### Comparing minimum direct gaps in crystals of space group C2 that contain oxygen

The table below collects the minimum direct gaps for 6 crystals of space group C2 that contain oxygen, computed with RPBE in VASP 6.6.1. For the structures, we used ones already relaxed with PBEsol, a separate method from the one used here. As for the mean atomic mass, that's read straight off the formula rather than computed.

```
crystal,mean atomic mass (u),minimum direct gap (eV)
LaScHf2O7,59.3,4.7
YScHf2O7,54.8,4.9
ScHf2AlO7,49.2,4.3
SnSiO4,35.1,3.2
TiGe2O6,32.1,4.3
TiSiO4,23.3,4.0
```

Broadly, crystals with a larger minimum direct gap also have a higher mean atomic mass, though not every pair follows this. Take YScHf2O7 and LaScHf2O7, though. The minimum direct gap of YScHf2O7 is larger, 4.9 eV to 4.7 eV, but its mean atomic mass, at 54.8 u, is lower than the 59.3 u of LaScHf2O7. Nothing in the table has a minimum direct gap above that of YScHf2O7, 4.9 eV, or below that of SnSiO4, 3.2 eV.